**Density of states near the Fermi level and density across crystals that contain phosphorus**

The table below lists the density of states near the Fermi level and density of 13 crystals that contain phosphorus, calculated with LDA in GPAW 26.7.0. Keep in mind that the mean atomic mass comes straight from the formula, not from the calculations.

```
crystal   structure  DOS within 0.2 eV of the Fermi level (states/eV per atom)  density (g/cm³)  mean atomic mass (u)
WP          WC type                                                       0.37           12.706                   107
CaPt2P2      I4/mmm                                                       0.35           10.027                    98
TaNbP2        P-6m2                                                       0.18            9.132                    84
CrWP2I2       P-6m2                                                       0.55            8.081                    92
Cu3P       P6_3/mmc                                                       0.08            7.709                    55
SrRu2P2      I4/mmm                                                       0.32            6.751                    70
CaRu2P2      I4/mmm                                                       0.28            6.582                    61
Cu3PSe4       P-43m                                                       0.29            5.683                    67
KRh2P2       I4/mmm                                                       0.28            5.440                    61
InB2As2P       P3m1                                                       0.14            5.284                    53
Zn2PF         P-6m2                                                       0.10            4.749                    45
InBP2          P3m1                                                       0.14            4.507                    47
AlSbAsP         R3m                                                       0.14            4.085                    64
```

The density of states near the Fermi level ranges from 0.08 states/eV per atom for Cu3P up to 0.55 states/eV per atom for CrWP2I2. The mean atomic mass mostly rises along with the density of states near the Fermi level. Cu3PSe4 does not fit this tendency. Its density of states near the Fermi level is higher than that of TaNbP2 (0.29 states/eV per atom against 0.18 states/eV per atom), yet its mean atomic mass is lower (67 u against 84 u). The same break in the trend shows up for InBP2 and Cu3P. Although InBP2 has the higher density of states near the Fermi level of the two (0.14 states/eV per atom versus 0.08 states/eV per atom), its mean atomic mass (47 u) is lower than that of Cu3P (55 u). The volumes here come from LDA, which usually makes them slightly too small and the densities slightly too large.